For 10 crystals of space group P-62m that contain germanium, we calculated lattice parameter a and density with PBEsol in CP2K. The results are in the table.

```
crystal      a (Å)  density (g/cm³)
HfRhGe       6.561             12.1
Ti3W3SiGe2   6.994             10.5
Ti3Ta3SiGe2  6.810             10.0
CaAuGe       6.981              8.3
Ti3Mo3SiGe2  6.992              7.3
Ti3Ni3SiGe2  6.175              6.8
Zr3Ti3SiGe2  7.032              6.1
CaAgGe       7.065              5.7
CaCdGe       7.294              5.4
CaInGe       7.471              5.1
```

Of all crystals here, CaInGe has the largest lattice parameter a (7.471 Å) and Ti3Ni3SiGe2 the smallest lattice parameter a (6.175 Å). In most cases, the crystal with the larger lattice parameter a has the lower density. The trend fails for Ti3W3SiGe2 and Ti3Ni3SiGe2. Ti3W3SiGe2 has the larger lattice parameter a of the two, 6.994 Å against 6.175 Å. Still, its density is higher, at 10.5 g/cm³ against 6.8 g/cm³.